We computed defect formation energy, maximum atomic spin moment and gap between filled and empty levels with PBEsol in GPAW 26.7.0 for 18 fluorine vacancies, and the table gives the results.

| crystal | crystal structure | defect | defect formation energy (eV) | max. spin moment of an atom (μB) | gap between filled and empty levels (eV) |
|---|---|---|---|---|---|
| CaF2 | I4/mmm | F vacancy, +1.5% biaxial strain in the (001) plane, cell of 23 atoms | 0.673 | 0.03 | 0.63 |
| CrF3 | R-3c | F vacancy, cell of 31 atoms | 1.219 | 3.02 | 0.15 |
| MgF2 | P4_2/mnm | F vacancy, −2.4% biaxial strain in the (001) plane, cell of 23 atoms | 1.479 | 0.04 | 0.61 |
| Rb4VGaF12 | P-3m1 | F vacancy (1-fold site), cell of 35 atoms | 2.970 | 0.78 | 0.00 |
| CuSnF6 | P-1 | F vacancy (site 3 of 3), cell of 31 atoms | 3.005 | 0.65 | 0.00 |
| Cs2MnF6 | Fm-3m | F vacancy, cell of 35 atoms | 3.334 | 3.49 | 0.99 |
| CdPtF6 | R-3 | F vacancy, cell of 31 atoms | 3.463 | 0.62 | 0.90 |
| Rb4TiPtF12 | P-3m1 | F vacancy (5-fold site), cell of 35 atoms | 3.486 | 0.58 | 0.95 |
| K2NiF4 | I4/mmm | F vacancy (next to 1 Ni), cell of 27 atoms | 4.682 | 1.58 | 0.07 |
| K2GeF6 | P-3m1 | F vacancy, cell of 26 atoms | 4.906 | 0.23 | 0.78 |
| Rb2CaZnF6 | P4/mmm | F vacancy (next to 1 Zn), cell of 29 atoms | 5.571 | 0.30 | 0.10 |
| Mg3ZnF8 | Immm | F vacancy (site 2 of 3), cell of 35 atoms | 6.020 | 0.27 | 0.51 |
| BaIF | P4/nmm | F vacancy, cell of 23 atoms | 6.096 | 0.03 | 0.55 |
| K3SiF7 | P4/mbm | F vacancy (3-fold site), cell of 43 atoms | 6.176 | 0.23 | 1.49 |
| Mg3NiF8 | P2/m | F vacancy (site 1 of 4), cell of 23 atoms | 6.309 | 1.41 | 0.00 |
| SrCaF4 | R-3m | F vacancy (10-fold site), cell of 23 atoms | 6.526 | 0.03 | 0.45 |
| SrF2 | fluorite | F vacancy, cell of 23 atoms | 6.538 | 0.03 | 0.47 |
| RbKAl2F8 | Cmmm | F vacancy (site 3 of 3), cell of 23 atoms | 6.540 | 0.15 | 0.79 |

There is no obvious pattern linking the gap between filled and empty levels to the maximum atomic spin moment in these results.

We treat neutral defects only, with energies given for exchange of atoms with the pure elements.